We calculated the distance to the site's neighbours and density of states near the Fermi level of 10 point defects in crystals that contain cobalt with PBE, using the unnamed code, and the results are collected in the table.

\begin{tabular}{lrrrr}
\hline
crystal & crystal structure & defect & mean distance to neighbours (Å) & DOS within 0.4 eV of the Fermi level (states/eV per atom) \\
\hline
TaCo2 & P6\_3/mmc & Al-doped, cell of 36 atoms & 2.41 & 1.398 \\
Mn3Co3Pt2 & P4mm & 12.5\% Au & 2.66 & 1.057 \\
FeCo3B2 & Fmm2 & Cu-doped, cell of 36 atoms & 2.49 & 0.893 \\
Fe2Co2Ni3Pt & P4mm & Ga-doped, cell of 32 atoms & 2.60 & 0.854 \\
Co3NiSiGe & Pm & 8.33\% Pd & 2.64 & 0.822 \\
LuMnCoSi2 & I-4m2 & Y-doped, cell of 25 atoms & 3.08 & 0.766 \\
CoBi3 & Pnma & 4.17\% In & 2.79 & 0.653 \\
Al7Co4Cu3 & P3m1 & 16.7\% Cd & 2.94 & 0.648 \\
CoNiRuGe6 & P3m1 & In-doped, cell of 36 atoms & 2.87 & 0.423 \\
Ti2CoNiSi8 & Cmmm & Sc-doped, cell of 24 atoms & 2.73 & 0.385 \\
\hline
\end{tabular}

The distance to the site's neighbours and the density of states near the Fermi level tend to run against each other. Where the distance to the site's neighbours is larger, the density of states near the Fermi level is mostly lower. Y-doped LuMnCoSi2 does not fit this tendency: its distance to the site's neighbours is larger than that of Sc-doped Ti2CoNiSi8 (3.08 Å against 2.73 Å), yet its density of states near the Fermi level is higher (0.766 states/eV per atom against 0.385 states/eV per atom). No crystal in the table exceeds Y-doped LuMnCoSi2 in distance to the site's neighbours, which reaches 3.08 Å there, and none falls below Al-doped TaCo2, at 2.41 Å.